What follows is a table of 6 crystals that contain silver. The Poisson's ratio, longitudinal speed of sound, transverse speed of sound and mean nearest-neighbour distance given for each were calculated in SIESTA 5.4.2 with PBE.

```
crystal	structure	Poisson's ratio	longitudinal speed of sound (km/s)	transverse speed of sound (km/s)	mean nearest-neighbour distance (Å)
InAg2Sn	Cmmm	0.4557	2.9	0.83	3.12
InAg3	Cu3Au type	0.3744	3.5	1.56	3.01
Li2Ag	R3m	0.3490	3.5	1.69	2.79
NiAg3	Cu3Au type	0.3832	3.9	1.70	2.84
AlAgSe2	I-42d	0.3797	4.0	1.74	2.49
AgPd3	Cu3Au type	0.3653	4.2	1.95	2.82
```

The mean nearest-neighbour distance tends to run against the transverse speed of sound. Crystals whose transverse speed of sound is higher mostly show a smaller mean nearest-neighbour distance, though not in every case. NiAg3 is an exception: its transverse speed of sound is higher than that of Li2Ag (1.70 km/s against 1.69 km/s), yet its mean nearest-neighbour distance is larger, 2.84 Å against 2.79 Å. The largest mean nearest-neighbour distance in the table belongs to InAg2Sn (3.12 Å), the smallest to AlAgSe2 (2.49 Å).